Crystals of two elements, with calculated volume per atom and elastic constant C11

Calculations with EAM in LAMMPS gave the volume per atom and elastic constant C11 of the 18 crystals of two elements listed here.

| crystal | volume per atom (Å³) | C11 (GPa) |
|---|---|---|
| CuAg (CsCl type) | 14.8 | 106 |
| ZrFe2 (cubic Laves) | 13.7 | 329 |
| Ni3Pd (P-6m2) | 12.1 | 240 |
| Cu5Ag (P4/mmm) | 13.0 | 140 |
| TiMo3 (P4/mmm) | 15.9 | 361 |
| TiMo3 (R-3m) | 16.0 | 350 |
| Ni2Mo (P6_3/mmc) | 12.8 | 251 |
| FePd (P-3m1) | 13.4 | 237 |
| Al3Ag (Cu3Au type) | 16.7 | 124 |
| Ta2Pt (I4/mcm) | 17.8 | 270 |
| Ni7Au (P4/mmm) | 11.6 | 274 |
| TaCu5 (P6_322) | 12.3 | 199 |
| Au7Pd (Fm-3m) | 16.7 | 192 |
| Al2Pd (antifluorite) | 18.5 | 65 |
| Ni3Pt (Cu3Au type) | 11.4 | 263 |
| ZrPd5 (F-43m) | 16.5 | 231 |
| PtW2 (fluorite) | 19.1 | 261 |
| Au3Pd (Cu3Au type) | 16.4 | 198 |

Of the crystals listed, TiMo3 (P4/mmm) had the highest elastic constant C11, 361 GPa, and Al2Pd had the lowest elastic constant C11, 65 GPa. In these data, the elastic constant C11 did not follow the volume per atom in any recognisable way.